### Computed outward shift of the neighbours and gap between filled and empty levels of point defects in crystals that contain arsenic

This table holds calculated outward shift of the neighbours and gap between filled and empty levels for 8 point defects in crystals that contain arsenic. The calculations used r2SCAN+D3(BJ)-ATM and were run in the unnamed code.

| crystal | crystal structure | defect | mean outward shift of neighbours (Å) | gap between filled and empty levels (eV) |
|---|---|---|---|---|
| Al3Ga3Sb5As | Cm | As-on-Sb antisite (site 3 of 5), cell of 24 atoms | −0.126 | 0.30 |
| Ga3InSb3As | Amm2 | Ga vacancy (next to 2 As and 2 Sb), cell of 31 atoms | −0.150 | 0.00 |
| AlIn5As6 | Cm | As-on-In antisite (site 1 of 5), cell of 36 atoms | −0.014 | 0.16 |
| Ga2AsP | Pm | P vacancy (site 2 of 3), cell of 23 atoms | −0.097 | 0.00 |
| Al2In2AsP3 | Amm2 | In-on-Al antisite (next to 4 P), cell of 32 atoms | 0.142 | 1.71 |
| MgBe2As2 | P-3m1 | Be-on-Mg antisite, cell of 45 atoms | −0.018 | 0.84 |
| AlGaInAs3 | Cm | As vacancy (next to 2 Al and 2 In), cell of 35 atoms | −0.203 | 0.00 |
| GaInAs2 | R3m | As-on-In antisite, cell of 28 atoms | −0.010 | 0.07 |

The outward shift of the neighbours is largest for the In-on-Al antisite in Al2In2AsP3 (0.142 Å) and smallest for the As vacancy in AlGaInAs3 (−0.203 Å). Crystals with a larger gap between filled and empty levels mostly have a larger outward shift of the neighbours as well. Against this trend, the As-on-Sb antisite in Al3Ga3Sb5As has an outward shift of the neighbours of −0.126 Å, which is smaller than the −0.010 Å of the As-on-In antisite in GaInAs2, although its gap between filled and empty levels of 0.30 eV is larger than the 0.07 eV of the As-on-In antisite in GaInAs2. The 5 crystals that contain gallium have a mean outward shift of the neighbours of −0.117 Å, the others a mean of 0.037 Å.